## Crystals that contain gallium: effective electron mass and band gap

The effective electron mass and band gap shown below were not measured but calculated, with rev-vdW-DF2 in CP2K, for 6 crystals that contain gallium. The structures used here were not relaxed with the same method but had been relaxed beforehand with r2SCAN. The mean atomic mass is listed only for comparison, since it can be found from the formula without any calculation.

```
crystal    structure  electron mass (mₑ)  mean atomic mass (u)  band gap (eV)
Ga7As6P          R3m               0.029                 69.18            0.4
GaInS3          C2/m               0.115                 56.14            0.5
Sc2GaN3        P-3m1               0.402                 33.61            0.8
Sc2GaInN4       Pmm2               0.486                 41.31            1.5
AlGa4BN6        P3m1               0.261                 33.39            2.4
Ga4Cl7          R-3m               0.736                 47.91            2.9
```

There is a clear trend between the effective electron mass and the band gap. On the whole, the crystals with a larger effective electron mass also show a larger band gap. An exception can be found in Sc2GaN3 and AlGa4BN6. With 0.402 mₑ, Sc2GaN3 has a larger effective electron mass than AlGa4BN6 with 0.261 mₑ, yet its band gap (0.8 eV) is smaller than the band gap of AlGa4BN6 (2.4 eV). If we sort the table by effective electron mass, Ga4Cl7 comes out on top with 0.736 mₑ, and Ga7As6P sits at the bottom with 0.029 mₑ.